Effective electron mass and mean nearest-neighbour distance in a set of crystals that contain gallium

Calculations with HSE06 in the unnamed code provide the effective electron mass and mean nearest-neighbour distance of 17 crystals that contain gallium, which are given in the table below. The mean atomic mass is included for reference. It is derived from the formula, not from the calculations.

```
crystal             electron mass (mₑ)  mean atomic mass (u)  mean nearest-neighbour distance (Å)
LaLuGa2O6 (R32)                  0.414                    55                               2.0293
MgGaInSe4 (R3m)                  0.136                    75                               2.5208
AlGaCu2O4 (P2/m)                 0.554                    36                               1.8785
Ga3In2P5 (R3m)                   0.141                    59                               2.4099
AlGa4P4N (R3m)                   0.184                    44                               2.2315
AlGaCu2O4 (P2/c)                 0.555                    36                               1.8803
Ga2AsP (P2_1/m)                  0.219                    61                               2.3550
Gd3GaO6 (Cm)                     0.430                    64                               2.0673
ScGaO3 (Pmn2_1)                  0.873                    33                               1.9452
AlGaAg2O4 (P-3m1)                0.631                    47                               1.9946
GaInCdTe4 (I-4)                  0.137                   115                               2.6962
Ga7InSb8 (F-43m)                 0.033                    99                               2.6700
Al2Ga4As3P3 (P3m1)               0.198                    54                               2.3980
YGaO3 (R-3c)                     0.494                    41                               2.0120
GaAg2BSe2S2 (C2)                 0.181                    65                               2.1799
Ca2GaAgTe4 (I-42m)               0.216                    96                               2.7768
Al3GaAs2P2 (P-1)                 0.262                    45                               2.3620
```

As the mean nearest-neighbour distance increases, the effective electron mass mostly decreases. Not every pair follows this pattern. For Ca2GaAgTe4 the mean nearest-neighbour distance is 2.7768 Å and for Ga3In2P5 it is 2.4099 Å, so Ca2GaAgTe4 has the larger mean nearest-neighbour distance, yet the effective electron mass of Ca2GaAgTe4, 0.216 mₑ, is larger than the 0.141 mₑ of Ga3In2P5. Comparing Al3GaAs2P2 with GaAg2BSe2S2 yields one more exception: the mean nearest-neighbour distance is larger for Al3GaAs2P2 (2.3620 Å) than for GaAg2BSe2S2 (2.1799 Å), but the effective electron mass of Al3GaAs2P2 (0.262 mₑ) is larger than that of GaAg2BSe2S2 (0.181 mₑ). Averaged over the 7 crystals that contain oxygen, the effective electron mass is 0.564 mₑ. For the remaining crystals the mean is 0.171 mₑ.